**Computed density of states near the Fermi level and Fermi velocity for crystals of space group P4/mmm**

We ran PBE in CP2K on 15 crystals of space group P4/mmm. What came out is the density of states near the Fermi level and Fermi velocity you see in the table. Structures first, then these numbers. The structures were relaxed with PBEsol. The mean atomic mass is just the formula, worked out. No calculation needed.

\begin{tabular}{lrrr}
\hline
crystal & DOS within 0.2 eV of the Fermi level (states/eV per atom) & mean Fermi velocity (×10⁵ m/s) & mean atomic mass (u) \\
\hline
InAg2Sn & 0.319 & 11.82 & 112.32 \\
TaNbC2 & 0.328 & 8.76 & 74.47 \\
ZrTiN2 & 0.402 & 7.54 & 41.78 \\
NbVC2 & 0.508 & 5.13 & 41.97 \\
NbRu & 1.156 & 4.73 & 96.99 \\
TiAl2Ag & 0.538 & 4.09 & 52.43 \\
ZnRu2Si & 0.877 & 3.91 & 73.90 \\
TiAlRu2 & 0.622 & 3.85 & 69.25 \\
TaCrC2 & 0.414 & 3.78 & 64.24 \\
Fe2CoPd & 0.917 & 3.77 & 69.26 \\
TaAlCo2 & 0.479 & 3.36 & 81.45 \\
ZrVSiC & 0.582 & 3.21 & 45.57 \\
TiCo2W & 0.967 & 3.06 & 87.39 \\
TiNbCo2 & 0.903 & 3.04 & 64.66 \\
Fe2PtRu & 1.535 & 2.19 & 101.96 \\
\hline
\end{tabular}

Which crystal has the highest density of states near the Fermi level? That's Fe2PtRu, at 1.535 states/eV per atom. The lowest belongs to InAg2Sn, at 0.319 states/eV per atom. Put the density of states near the Fermi level next to the Fermi velocity. Mostly, when one goes up, the other goes down. But look at NbRu and TaAlCo2. NbRu has the higher density of states near the Fermi level, 1.156 states/eV per atom against 0.479 states/eV per atom. Yet its Fermi velocity is higher: 4.73 ×10⁵ m/s against 3.36 ×10⁵ m/s. Same thing with TiAl2Ag and TaCrC2. Look at density of states near the Fermi level first. TiAl2Ag is at 0.538 states/eV per atom and TaCrC2 is at 0.414 states/eV per atom, so TiAl2Ag has the higher density of states near the Fermi level. Now Fermi velocity. TiAl2Ag is at 4.09 ×10⁵ m/s and TaCrC2 is at 3.78 ×10⁵ m/s. So the Fermi velocity of TiAl2Ag is higher.